**Survey of elastic constant C11, elastic constant C44 and formation energy across crystals that contain silver**

The 11 crystals that contain silver considered here were each calculated with PBEsol, using the unnamed code, and their elastic constant C11, elastic constant C44 and formation energy are collected in the table.

| crystal | structure | C11 (GPa) | C44 (GPa) | formation energy (eV/atom) |
|---|---|---|---|---|
| CuAgIrRu | P4mm | 415.5 | 113.66 | 0.16 |
| CuAg2Ru | P3m1 | 278.4 | 40.16 | 0.29 |
| Cu2AgPt | I-4m2 | 194.5 | 62.66 | 0.00 |
| In2Ni3Ag | P6/mmm | 172.5 | 41.11 | 0.04 |
| AlCu2Ag | F-43m | 137.8 | 80.83 | -0.08 |
| Ba2Ag2AsP | P-6m2 | 121.1 | 31.17 | -0.79 |
| Y3Zn2Ag | P4/mmm | 99.8 | 41.26 | -0.36 |
| BeAg2SnS4 | I-4 | 92.5 | 25.85 | -0.46 |
| Ag2HgSiTe4 | I-42m | 60.8 | 21.20 | -0.06 |
| SrCd2Ag | P4/mmm | 55.1 | 29.71 | -0.16 |
| Li6ZnAg | R-3m | 44.4 | 5.96 | -0.10 |

The formation energy ranges from -0.79 eV/atom for Ba2Ag2AsP to 0.29 eV/atom for CuAg2Ru. A positive relation between formation energy and elastic constant C11 is apparent. Crystals whose formation energy is higher generally have a higher elastic constant C11, though not in every case. Li6ZnAg and Ba2Ag2AsP go against this tendency. Li6ZnAg has the higher formation energy of the two (-0.10 eV/atom against -0.79 eV/atom). Yet its elastic constant C11 is lower: 44.4 GPa against 121.1 GPa. A further exception concerns Ag2HgSiTe4 and Y3Zn2Ag: Ag2HgSiTe4 has the higher formation energy (-0.06 eV/atom against -0.36 eV/atom), yet its elastic constant C11 is lower than that of Y3Zn2Ag (60.8 GPa against 99.8 GPa). The mean formation energy is 0.09 eV/atom for the 4 entries that contain copper and -0.27 eV/atom for all other entries.

Whether all of these crystals can actually be made is not shown by calculations of this kind, and some of them exist only on paper.